**Calculated maximum zone-centre phonon frequency without LO shift, Poisson's ratio and elastic constant C13 of crystals that contain sodium**

For each of 17 crystals that contain sodium, we calculated the maximum zone-centre phonon frequency without LO shift, Poisson's ratio and elastic constant C13 with PBE, using VASP, and the results are collected in the table below.

\begin{tabular}{lrrr}
\hline
crystal & max. phonon at Γ, no LO shift (cm⁻¹) & Poisson's ratio & C13 (GPa) \\
\hline
NaLaSn2O6 (P4/mmm) & 732.7 & 0.2797 & 89 \\
NaLiBi2O6 (R3) & 581.6 & 0.2319 & 56 \\
NaLaZr2O6 (P4/mmm) & 744.7 & 0.2933 & 99 \\
NaInF4 (R-3m) & 453.6 & 0.3285 & 36 \\
Na2LiInP2 (P-4m2) & 359.9 & 0.2481 & 19 \\
Na3ICl2 (P-3m1) & 211.5 & 0.2611 & 13 \\
NaLaBiI (P4/mmm) & 113.4 & 0.2680 & 10 \\
NaAgO (P4/mmm) & 570.3 & 0.2679 & 24 \\
NaScPd2 (P4/mmm) & 228.8 & 0.3070 & 37 \\
NaTi2BiO6 (P4mm) & 768.7 & 0.3447 & 47 \\
NaLiTa2O6 (R3) & 904.6 & 0.2255 & 63 \\
NaS (P-62m) & 458.6 & 0.2940 & 11 \\
NaLaTi2O6 (P4/mmm) & 749.1 & 0.2780 & 120 \\
NaCuAs (P6\_3/mmc) & 253.2 & 0.2949 & 15 \\
NaLaPI (P4/mmm) & 196.0 & 0.2574 & 11 \\
NaLuO2 (I4\_1/amd) & 431.7 & 0.2333 & 64 \\
RbNaTa2O6 (P4/mmm) & 831.0 & 0.2646 & 75 \\
\hline
\end{tabular}

The Poisson's ratio and the elastic constant C13 seem to vary independently in this set of crystals, with no clear pattern linking them.